This page collects calculated band gap on the k-point mesh, maximum atomic spin moment and volume per atom for 19 crystals that contain nickel. The calculations used PBE+U in VASP. A gap below 0.1 eV counts as zero. Mean atomic masses were not calculated. They were taken from the formulas.

| crystal | structure | gap on the k-point mesh (eV) | max. spin moment of an atom (μB) | mean atomic mass (u) | volume per atom (Å³) |
|---|---|---|---|---|---|
| Eu2Ni6PtP4 | Pmn2_1 | 0.00 | 6.67 | 75.00 | 14.56 |
| V4Mn2Ni3O18 | P-1 | 0.74 | 3.14 | 28.80 | 11.34 |
| BaCoNiF6 | Cc | 3.57 | 2.79 | 40.99 | 15.78 |
| YCo2NiO6 | Cmcm | 0.00 | 2.72 | 36.15 | 11.53 |
| Co4NiO5 | R-3m | 2.33 | 2.67 | 37.44 | 9.70 |
| NaSrNiF6 | P-31c | 2.56 | 2.34 | 31.48 | 15.04 |
| Rb3Ni2F9 | P6_3/mmc | 2.40 | 2.29 | 38.91 | 16.73 |
| KBaNiO3 | Cmce | 1.98 | 1.97 | 47.19 | 17.76 |
| NiAgRhF6 | P4_2nm | 1.14 | 1.85 | 42.61 | 13.63 |
| Rb4Mg3NiF12 | Cmmm | 5.19 | 1.85 | 35.07 | 14.03 |
| NaV3Ni2O8 | Cm | 0.58 | 1.82 | 30.09 | 11.28 |
| VNi2P2O9 | I4cm | 2.99 | 1.81 | 26.73 | 12.93 |
| MgNi3Si2O8 | P-3m1 | 3.76 | 1.77 | 27.47 | 10.59 |
| Ca3CoNiO6 | R-3c | 1.33 | 1.77 | 30.35 | 11.52 |
| V2Ni2PbO8 | R-3 | 3.17 | 1.77 | 42.65 | 12.55 |
| Li4Ti5Ni3O16 | Cm | 0.35 | 1.75 | 24.97 | 10.26 |
| CsNaNiO2 | C2/m | 2.16 | 1.60 | 49.32 | 18.53 |
| Li3VNi3O8 | R-3m | 0.00 | 1.57 | 25.06 | 9.61 |
| Ba2NaNi3O6 | Fmmm | 1.42 | 1.03 | 47.48 | 14.26 |

On the whole, the volume per atom is larger in crystals whose mean atomic mass is higher. Compare Co4NiO5 (mean atomic mass 37.44 u, volume per atom 9.70 Å³) with VNi2P2O9 (mean atomic mass 26.73 u, volume per atom 12.93 Å³). Here the crystal with the higher mean atomic mass has the smaller volume per atom. Likewise, V2Ni2PbO8 and NaSrNiF6 do not follow the tendency. The mean atomic mass is higher for V2Ni2PbO8 (42.65 u) than for NaSrNiF6 (31.48 u). The volume per atom of V2Ni2PbO8 is nonetheless smaller (12.55 Å³ vs. 15.04 Å³). The largest volume per atom in the table belongs to CsNaNiO2, at 18.53 Å³. The smallest belongs to Li3VNi3O8, at 9.61 Å³. Whether each of these crystals can be made is an open question here. These calculations do not answer it. Some have never been made.